Crystals that contain lithium, calculated minimum direct gap, volume per atom and formation energy

I calculated the minimum direct gap, volume per atom and formation energy for 9 crystals that contain lithium with PBE, using the unnamed code, and list the results below.

```
crystal     structure  minimum direct gap (eV)  volume per atom (Å³)  formation energy (eV/atom)
BaLiLaTeO6      F-43m                      3.1                  13.1                       −2.23
Rb2Li2AsBr        R3m                      0.5                  38.8                       −0.69
Cs5LiS6          Amm2                      1.4                  40.9                       −0.88
Li2PdS2          Immm                      1.3                  18.5                       −0.90
Li2ScAlO4       P-3m1                      3.5                  11.4                       −2.62
Li6BiAs        P4/mmm                      0.6                  16.7                       −0.60
LiSn2BiO6      P4/mmm                      2.6                  13.4                       −1.34
LiCuO          I4/mmm                      1.7                  11.7                       −1.20
Li4CdP2          R-3m                      1.4                  19.2                       −0.56
```

I find the largest value of volume per atom for Cs5LiS6, 40.9 Å³, and the smallest for Li2ScAlO4, 11.4 Å³. On the whole, the volume per atom rises with the formation energy, though not for every pair. Li6BiAs goes against this. Its formation energy is higher than that of Cs5LiS6 (−0.60 eV/atom against −0.88 eV/atom), yet its volume per atom is smaller (16.7 Å³ against 40.9 Å³). I find a mean volume per atom of 12.4 Å³ for the 4 crystals that contain oxygen and of 26.8 Å³ for the remainder.